# Computed minimum direct gap, ionisation energy and electron affinity of single layers

The table lists the minimum direct gap, ionisation energy and electron affinity of 7 single layers, calculated with HSE06 in the unnamed plane-wave code. We take the crystal structures from an earlier relaxation with rVV10.

| crystal | minimum direct gap (eV) | ionisation energy (eV) | electron affinity (eV) |
|---|---|---|---|
| BN | 6.062 | 6.62 | 0.96 |
| PbBr2 | 4.080 | 7.75 | 4.00 |
| In2SiS3 | 3.016 | 5.50 | 2.49 |
| Sc2TeSe2 | 2.347 | 6.25 | 4.40 |
| PdPtTe4O10 | 1.583 | 5.11 | 3.53 |
| Sc2Ge2Se5 | 1.456 | 6.38 | 4.97 |
| GeSnSb4Se8 | 1.073 | 5.65 | 4.85 |

A larger electron affinity tends to go with a smaller minimum direct gap. PbBr2 and In2SiS3 go against this tendency: PbBr2 has the larger electron affinity (4.00 eV against 2.49 eV), yet its minimum direct gap is larger (4.080 eV against 3.016 eV). Of all entries, Sc2Ge2Se5 reaches the largest electron affinity (4.97 eV), while BN stays at the smallest (0.96 eV). Crystals that contain selenium (3 of them) reach a mean electron affinity of 4.74 eV, against 2.75 eV for the rest.